Density of states near the Fermi level, substitution energy and distance to the site's neighbours of gallium-doped crystals

The following table gives the density of states near the Fermi level, substitution energy and distance to the site's neighbours of 10 gallium-doped crystals. The values are results of PBE calculations carried out in VASP 6.6.1.

```
crystal   crystal structure                      defect  DOS within 0.4 eV of the Fermi level (states/eV per atom)  substitution energy (eV)  mean distance to neighbours (Å)
Ti6Sn2B               P-62m  Ga-doped, cell of 27 atoms                                                      0.869                      0.08                           2.7909
Cr3Si                 Pm-3n  Ga-doped, cell of 32 atoms                                                      0.710                      1.22                           2.5546
Ta2Si                I4/mcm  Ga-doped, cell of 24 atoms                                                      0.597                      1.00                           2.6533
LuInAu2             Heusler  Ga-doped, cell of 32 atoms                                                      0.375                      0.17                           2.9259
Al4CuPt                I422  Ga-doped, cell of 24 atoms                                                      0.372                      0.26                           3.0090
ZrAl3                I4/mmm  Ga-doped, cell of 36 atoms                                                      0.358                      0.02                           2.9384
AlCo2Si2              P-3m1  Ga-doped, cell of 30 atoms                                                      0.333                      0.61                           2.3887
TaAlB4                 Pmmm  Ga-doped, cell of 24 atoms                                                      0.201                      1.85                           2.4799
Al5W                 P6_322  Ga-doped, cell of 36 atoms                                                      0.186                      0.29                           2.7983
CaAl2Ge2              P-3m1  Ga-doped, cell of 30 atoms                                                      0.129                      0.23                           2.5957
```

No crystal in the table exceeds Ga-doped Al4CuPt in distance to the site's neighbours (3.0090 Å), and none falls below Ga-doped AlCo2Si2 (2.3887 Å). Sorting the table by distance to the site's neighbours shows the substitution energy decreasing for the most part. The tendency fails for Ga-doped Al4CuPt relative to Ga-doped Ti6Sn2B: the distance to the site's neighbours is larger for Ga-doped Al4CuPt (3.0090 Å, as against 2.7909 Å), whereas the substitution energy is higher (0.26 eV, as against 0.08 eV).

All defects are taken as neutral, with energies given for exchange of atoms with the pure elements.